Calculated surface energy, mean nearest-neighbour distance, work function and density of states near the Fermi level for films with (001) faces

The surface energy, mean nearest-neighbour distance, work function and density of states near the Fermi level given below were computed for 8 films with (001) faces at the LDA level, with Quantum ESPRESSO used for all runs.

```
crystal	crystal structure	film	surface energy (J/m²)	mean nearest-neighbour distance (Å)	work function (eV)	DOS within 0.2 eV of the Fermi level (states/eV per atom)
TiB(001)	Pnma	6.7 Å	3.6	1.9836	3.9	0.810
Ag3Au(001)	C2/m	9.8 Å	1.3	2.7776	5.0	0.273
Pt(001)	fcc	5.9 Å	2.5	2.7102	6.1	1.752
TiAl2(001)	I4_1/amd	12.0 Å	1.8	2.6826	4.5	0.460
TiNi(001)	Cmcm	18.4 Å	2.1	2.4741	4.1	0.795
Ti2N(001)	I4_1/amd	8.7 Å	2.3	2.0254	3.8	0.546
VSi2(001)	Fddd	12.5 Å	2.4	2.4286	4.4	0.729
PdSe2(001)	Pa-3	6.1 Å	0.4	2.4518	5.2	0.248
```

Work function and mean nearest-neighbour distance follow each other loosely: the crystals with a larger work function are mostly those with a larger mean nearest-neighbour distance. Exceptions exist, such as PdSe2(001) compared with TiAl2(001). The work function of PdSe2(001) (5.2 eV) is larger than that of TiAl2(001) (4.5 eV), but its mean nearest-neighbour distance (2.4518 Å) is smaller than 2.6826 Å. When only the 4 crystals that contain titanium are considered, the mean work function is 4.1 eV. The rest average 5.2 eV. In terms of work function, Pt(001) comes out on top with 6.1 eV, and Ti2N(001) at the bottom with 3.8 eV.